Band gap and ionisation energy for a set of films with (010) faces that contain oxygen

In this exercise we examine 16 films with (010) faces that contain oxygen. The table reports their band gap and ionisation energy, each calculated with HSE06@PBE as implemented in GPAW 26.7.0. The structures on which these results rest had been relaxed with r2SCAN beforehand.

| crystal | crystal structure | film | band gap (eV) | ionisation energy (eV) |
|---|---|---|---|---|
| TaNbO5(010) | P2_1/m | 7.7 Å | 4.40 | 7.689 |
| LiGaO2(010) | Pna2_1 | 9.6 Å | 4.55 | 7.801 |
| Na3PN2O6(010) | Imm2 | 5.2 Å | 4.37 | 6.384 |
| Y2Si2O7(010) | P2_1/c | 16.2 Å | 5.90 | 7.739 |
| AlAgO2(010) | Pna2_1 | 6.9 Å | 2.38 | 7.105 |
| HfO2(010) | Pca2_1 | 15.0 Å | 5.40 | 8.243 |
| NaHO(010) | P2_1/m | 6.8 Å | 4.30 | 5.614 |
| Au2O3(010) | Fdd2 | 12.8 Å | 1.28 | 7.489 |
| Ta2O5(010) | Cmmm | 6.6 Å | 3.79 | 6.827 |
| SiO2(010) | Cc | 13.1 Å | 3.69 | 7.707 |
| Nb2O5(010) | Pmmn | 19.5 Å | 3.16 | 6.996 |
| MgHf2O5(010) | Cmcm | 10.3 Å | 5.13 | 8.345 |
| ZrGeO4(010) | Cmmm | 13.4 Å | 3.11 | 8.660 |
| MgZnO2(010) | Pmc2_1 | 11.2 Å | 3.51 | 6.520 |
| SrSO3(010) | P2_1/m | 7.9 Å | 5.20 | 6.609 |
| SnSiO4(010) | Cmmm | 12.9 Å | 3.42 | 8.587 |

The ionisation energy is highest for ZrGeO4(010), which reaches 8.660 eV, and lowest for NaHO(010), which has 5.614 eV. For these crystals, knowing the ionisation energy tells us little about the band gap. A comparison of Y2Si2O7(010) and SiO2(010) is instructive. Their ionisation energies nearly coincide, at 7.739 eV and 7.707 eV, while their band gaps are 5.90 eV and 3.69 eV.